For 9 crystals of space group P3m1, we worked out the band gaps. The method was PBE, and the program was GPAW. The table shows the values. The structures used here come from an earlier relaxation with PBEsol. The mean atomic mass is fixed by the formula. The calculations do not change it.

\begin{tabular}{lrr}
\hline
crystal & mean atomic mass (u) & band gap (eV) \\
\hline
Zn3Pb3SeS5 & 88.08 & 0.570 \\
MnCrBiP & 86.72 & 0.000 \\
Al2Ga4As5N & 60.12 & 0.000 \\
MnFeNi & 56.49 & 0.000 \\
MgBeSe2 & 47.81 & 2.541 \\
Zn4S3O & 46.71 & 0.851 \\
LiGaO2 & 27.17 & 0.900 \\
GaAl3N4 & 25.84 & 3.442 \\
ScBN2 & 20.95 & 1.981 \\
\hline
\end{tabular}

In most cases, a larger band gap goes with a lower mean atomic mass. There may be exceptions. The trend does not hold for Zn3Pb3SeS5 and Al2Ga4As5N. Zn3Pb3SeS5 has a band gap of 0.570 eV and Al2Ga4As5N one of 0.000 eV. Still, the mean atomic mass of Zn3Pb3SeS5 is higher: 88.08 u against 60.12 u. MgBeSe2 and LiGaO2 do not follow the trend either. The mean atomic mass of MgBeSe2 (47.81 u) is higher than the mean atomic mass of LiGaO2 (27.17 u). This is even though the band gap of MgBeSe2 (2.541 eV) is larger than that of LiGaO2 (0.900 eV).